**Volume per atom and maximum zone-centre phonon frequency without LO shift of crystals that contain selenium**

For 13 crystals that contain selenium, the volume per atom and maximum zone-centre phonon frequency without LO shift were calculated at the PET-OMat-S level in UPET 0.3.1. The results are tabulated below. The mean atomic mass column was taken from the formula, not from the calculations.

| crystal | mean atomic mass (u) | volume per atom (Å³) | max. phonon at Γ, no LO shift (cm⁻¹) |
|---|---|---|---|
| Mg3Zn5SeS7 (P3m1) | 44 | 21.701 | 383.18 |
| ScAgSeS (Cc) | 66 | 26.260 | 335.22 |
| Na6SeC (P-6m2) | 29 | 23.292 | 312.70 |
| MgZn4Se5 (R3m) | 68 | 24.276 | 311.50 |
| MgZn3Te2Se2 (P3m1) | 79 | 27.581 | 296.46 |
| NbCu3Se4 (I-42m) | 75 | 22.269 | 281.03 |
| MgCdHgSe3 (P3m1) | 96 | 29.174 | 271.97 |
| TaCrSe4 (Cmmm) | 91 | 22.646 | 263.89 |
| Ag3AsSe4 (I-42m) | 89 | 26.900 | 227.80 |
| CdPbSe2 (P3m1) | 119 | 34.913 | 163.83 |
| AgSe (zinc blende) | 93 | 26.548 | 153.17 |
| SnBi2Se4 (I-4m2) | 122 | 29.984 | 135.50 |
| Pb2TeSe (P3m1) | 155 | 40.918 | 113.36 |

Crystals with a higher mean atomic mass generally had a larger volume per atom as well. TaCrSe4 and ScAgSeS went against this trend. TaCrSe4 had the higher mean atomic mass of the two (91 u against 66 u), yet its volume per atom was smaller: 22.646 Å³ against 26.260 Å³. Pb2TeSe came out with the largest volume per atom, 40.918 Å³. At the other end, Mg3Zn5SeS7 gave 21.701 Å³.